Band gap and electronic permittivity calculated for crystals of two elements

Calculated values of band gap and electronic permittivity are given below for 10 crystals of two elements. All were obtained with r2SCAN+D3(BJ) using the unnamed plane-wave code. Prior to these calculations, all structures were relaxed using r2SCAN.

<table>
<tr><th>crystal</th><th>band gap (eV)</th><th>electronic relative permittivity</th></tr>
<tr><td>ZrO2 (C2/m)</td><td>4.952</td><td>4.01</td></tr>
<tr><td>Lu2O3 (R-3c)</td><td>4.621</td><td>3.98</td></tr>
<tr><td>HfO2 (P2_1/c)</td><td>4.593</td><td>4.54</td></tr>
<tr><td>ZrO2 (P2_1/c)</td><td>4.155</td><td>4.85</td></tr>
<tr><td>NaC (Immm)</td><td>3.788</td><td>2.52</td></tr>
<tr><td>TiO2 (Pnma)</td><td>2.954</td><td>5.73</td></tr>
<tr><td>Nb2O5 (C2/m)</td><td>2.729</td><td>4.72</td></tr>
<tr><td>BaO2 (I4/mmm)</td><td>2.692</td><td>3.36</td></tr>
<tr><td>GeO2 (rutile)</td><td>2.498</td><td>4.01</td></tr>
<tr><td>SnO2 (rutile)</td><td>1.776</td><td>4.11</td></tr>
</table>

The highest electronic permittivity in the table is found for TiO2 (5.73), the lowest for NaC (2.52). No clear relation between the band gap and the electronic permittivity is apparent in this table. The electronic permittivity is 4.72 for Nb2O5 and 3.36 for BaO2, a clear difference, even though the band gap is almost the same (2.729 eV and 2.692 eV).